This table collects calculated values for 17 films with (010) faces. The properties shown are density of states near the Fermi level and work function, and every value comes from PBEsol calculations in VASP 6.6.1. The crystal structures used here were relaxed beforehand with a different method, PBE.

```
crystal         crystal structure                    film  DOS within 0.2 eV of the Fermi level (states/eV per atom)  work function (eV)
TaMo(010)                    Cmmm                  14.0 Å                                                      0.790               4.736
CoPdAs(010)                  Pnma                   3.7 Å                                                      0.963               4.777
Ta2WCN2(010)                 Amm2                  13.8 Å                                                      0.450               4.494
PdPtSi2(010)                    –  7 Å, Pd at the surface                                                      0.388               4.813
TiTaAl4(010)                 Amm2                   5.9 Å                                                      0.646               4.361
ZrTiSi4(010)               P2_1/m                   3.6 Å                                                      0.517               4.335
ZrTiGe2(010)                 Amm2                   3.9 Å                                                      1.250               4.026
GaAlSb2(010)                   Cm                  11.0 Å                                                      0.288               4.400
TiNbAl4(010)                 Amm2                   5.9 Å                                                      0.771               4.286
CoNiSiGe(010)              Pmn2_1                   5.3 Å                                                      1.066               4.779
NiPtSiGe(010)              P2_1/m                   7.2 Å                                                      0.554               4.787
NiCu5(010)                   C2/m                   7.2 Å                                                      0.434               4.695
GaCoCuAs(010)              Pmn2_1                  11.5 Å                                                      0.619               4.515
TiSi(010)                    Pnma                   9.1 Å                                                      0.609               3.976
TiVCo2Si2(010)             P2_1/m                   5.5 Å                                                      1.351               4.734
NiPdSiGe(010)              Pmc2_1                  18.2 Å                                                      0.383               4.383
WMo(010)                     Cmmm                   9.0 Å                                                      0.798               4.840
```

It is natural to ask whether the density of states near the Fermi level and the work function are linked. For the crystals in this table, there is no clear sign that they are. Taking the mean work function over the 6 crystals that contain titanium gives 4.286 eV. For the remaining crystals, the mean is 4.656 eV. Of all the crystals in the table, WMo(010) has the largest work function, at 4.840 eV, and TiSi(010) has the smallest work function, at 3.976 eV.